### Calculated mean nearest-neighbour distance, density and lattice parameter c for crystals of the CdI2 type

This table covers 15 crystals of the CdI2 type. Listed are mean nearest-neighbour distance, density and lattice parameter c, calculated at the rVV10 level with the unnamed plane-wave code. Unlike the other columns, mean atomic mass follows from the formula alone.

```
crystal  mean atomic mass (u)  mean nearest-neighbour distance (Å)  density (g/cm³)  c (Å)
GeCl2                      48                                 2.72             3.07  5.790
VCl2                       41                                 2.50             3.11  5.594
SnI2                      124                                 3.23             4.99  6.939
HfO2                       70                                 2.12             8.25  4.572
FeI2                      103                                 2.85             5.44  6.692
HfS2                       81                                 2.57             5.91  5.850
ReTe2                     147                                 2.75             9.15  6.270
HfSe2                     112                                 2.71             7.23  6.201
TiS2                       37                                 2.44             3.17  5.719
CdI2                      122                                 3.04             5.55  6.804
TiCl2                      40                                 2.50             3.30  6.213
FeBr2                      72                                 2.64             4.77  6.176
RhTe2                     119                                 2.70             7.76  5.554
MoSe2                      85                                 2.59             6.62  6.547
MgI2                       93                                 2.95             4.45  6.814
```

Crystals with a larger mean nearest-neighbour distance mostly have a larger lattice parameter c as well. RhTe2 and TiCl2 do not fit this pattern. Mean nearest-neighbour distance is larger for RhTe2 (2.70 Å against 2.50 Å), while its lattice parameter c is smaller (5.554 Å against 6.213 Å). Another exception: GeCl2 has a larger mean nearest-neighbour distance than MoSe2 (2.72 Å versus 2.59 Å), while its lattice parameter c is smaller (5.790 Å versus 6.547 Å). Going down the group gives a rising lattice parameter c at every step: HfO2 4.572 Å, HfS2 5.850 Å, HfSe2 6.201 Å. Of all entries, SnI2 shows the largest lattice parameter c and HfO2 the smallest: 6.939 Å against 4.572 Å.